**Calculated band gap and shortest interatomic distance of crystals that contain bromine**

Calculations with PBE, carried out in the unnamed code, give the band gap and shortest interatomic distance of the 6 crystals that contain bromine listed below.

| crystal | band gap (eV) | shortest distance (Å) |
|---|---|---|
| SrBr2 (anatase) | 4.6 | 3.071 |
| KBr (rock salt) | 4.3 | 3.352 |
| Cs2AgBiBr6 (Fm-3m) | 1.3 | 2.854 |
| MnTlBr3 (cubic perovskite) | 0.9 | 2.676 |
| BeBr2 (fluorite) | 0.2 | 2.808 |
| VBr3 (ReO3 type) | 0.0 | 2.543 |

A tendency can be seen for the band gap to be larger in crystals whose shortest interatomic distance is larger. Against this trend, KBr has a larger shortest interatomic distance than SrBr2 (3.352 Å and 3.071 Å), but a band gap that is smaller, 4.3 eV as opposed to 4.6 eV. At one end of the range lies SrBr2, with a band gap of 4.6 eV. At the other lies VBr3, with 0.0 eV.